A table of effective hole mass and minimum direct gap for crystals of three elements

Here we look at 6 crystals of three elements. Their effective hole mass and minimum direct gap, given in the table, come from calculations with LAK carried out in VASP 6.6.1. The crystal structures used here had been relaxed beforehand with another method, PBEsol. Only the mean atomic mass does not stem from the calculations, since the formula already determines it.

```
crystal,mean atomic mass (u),hole mass (mₑ),minimum direct gap (eV)
Ti2GeO6 (C222),29.4,2.3,4.45
YAlO3 (cubic perovskite),32.8,0.8,4.15
PbSO3 (P2_1/m),57.5,2.3,4.01
Si2Se3S (C2),54.2,1.0,3.10
ScNbO4 (P-4m2),33.6,1.3,2.73
Pb2OF5 (C2/m),65.7,1.4,1.89
```

Of all the crystals in the table, Ti2GeO6 has the largest minimum direct gap, 4.45 eV, and Pb2OF5 the smallest, 1.89 eV. There is a general tendency for the mean atomic mass to be lower in crystals whose minimum direct gap is larger, even if not every pair follows it. One exception is PbSO3 compared with ScNbO4. Its minimum direct gap of 4.01 eV exceeds the 2.73 eV of ScNbO4, while its mean atomic mass of 57.5 u is higher than the 33.6 u of ScNbO4.